Calculated band gap, refractive index, static permittivity and mean nearest-neighbour distance for 13 crystals of space group I-4 (r2SCAN, the unnamed code).

| crystal | band gap (eV) | long-wavelength refractive index | static relative permittivity | mean nearest-neighbour distance (Å) |
|---|---|---|---|---|
| Ba2SiGeN4 | 2.8 | 2.4 | 19.4 | 2.03 |
| HfSi4C5 | 2.1 | 2.9 | 12.7 | 1.92 |
| Mg2GeSnP4 | 1.9 | 2.9 | 10.7 | 2.41 |
| LiGaSiSe4 | 3.1 | 2.3 | 8.0 | 2.34 |
| Mg2SiGeP4 | 1.7 | 2.8 | 10.4 | 2.33 |
| LiZnPS4 | 3.1 | 2.1 | 7.3 | 2.15 |
| Li2CuPS4 | 2.4 | 2.3 | 7.6 | 2.19 |
| AlAg2BS4 | 2.6 | 2.5 | 8.5 | 2.14 |
| GeSnSe4 | 1.9 | 2.5 | 9.6 | 2.40 |
| ScAlCuAgS4 | 1.8 | 2.5 | 9.1 | 2.33 |
| GaCuSiSe4 | 1.9 | 2.7 | 9.8 | 2.33 |
| YScV2O8 | 2.9 | 2.2 | 20.8 | 1.82 |
| Si4GeC5 | 1.8 | 2.6 | 10.0 | 1.89 |

In crystals whose band gap is larger, the refractive index is mostly lower. Compare HfSi4C5 with ScAlCuAgS4: HfSi4C5 has the larger band gap (2.1 eV against 1.8 eV) but the higher refractive index (2.9 against 2.5).